### Calculated density of states near the Fermi level and volume per atom for crystals that contain selenium

The table lists 11 crystals that contain selenium together with their density of states near the Fermi level and volume per atom, as calculated with PBE+D3 in CP2K 2026.2.

\begin{tabular}{lrr}
\hline
crystal & DOS within 0.2 eV of the Fermi level (states/eV per atom) & volume per atom (Å³) \\
\hline
InSe (zinc blende) & 0.59 & 34.9 \\
Bi3Se4 (R-3m) & 0.40 & 29.3 \\
LaSe (rock salt) & 0.52 & 28.0 \\
Sn2TeSeS2 (P3m1) & 0.24 & 26.3 \\
GaIn2SeS3 (P3m1) & 0.43 & 25.1 \\
Ga2TeSe2 (R-3m) & 0.29 & 24.3 \\
Al2TeSe2 (R-3m) & 0.18 & 23.6 \\
Cu2SeBr (R3m) & 0.54 & 21.6 \\
Zn2HgSe3 (Immm) & 0.39 & 20.6 \\
Ag2SeS (R-3m) & 0.52 & 19.0 \\
AsHSe3 (R-3) & 0.50 & 18.3 \\
\hline
\end{tabular}

InSe comes out on top for density of states near the Fermi level with 0.59 states/eV per atom, while Al2TeSe2 sits at the bottom with 0.18 states/eV per atom. The density of states near the Fermi level and the volume per atom don't seem to be connected in any clear way here. The mean density of states near the Fermi level is 0.24 states/eV per atom among the 3 crystals that contain tellurium and 0.49 states/eV per atom among those that don't.